Listed below are the Fermi velocity, mean nearest-neighbour distance and formation energy of 9 crystals that contain platinum. The values were calculated with VASP at the r2SCAN-L level.

| crystal | structure | mean Fermi velocity (×10⁵ m/s) | mean nearest-neighbour distance (Å) | formation energy (eV/atom) |
|---|---|---|---|---|
| Cu3Pt | I4/mmm | 7.376 | 2.6140 | -0.130 |
| MnCoPtGe | F-43m | 5.314 | 2.6260 | -0.241 |
| FePt | P4/mmm | 5.129 | 2.6964 | -0.225 |
| PtRu | P4/mmm | 4.467 | 2.7343 | 0.083 |
| TiPt | CsCl type | 3.863 | 2.7484 | -0.760 |
| TiPt | Pmma | 3.368 | 2.7527 | -0.900 |
| TiPt | R-3m | 3.184 | 2.7586 | -0.556 |
| NbPt | Pmma | 4.141 | 2.8047 | -0.613 |
| NbPt | CsCl type | 4.244 | 2.8120 | -0.265 |

With 0.083 eV/atom, the formation energy of PtRu is the highest in the set. The lowest formation energy, -0.900 eV/atom, is calculated for TiPt (Pmma). A higher formation energy is generally accompanied by a higher Fermi velocity, although the trend is not strict. An exception is provided by PtRu and MnCoPtGe: PtRu has the higher formation energy (0.083 eV/atom against -0.241 eV/atom), yet its Fermi velocity is lower (4.467 ×10⁵ m/s against 5.314 ×10⁵ m/s).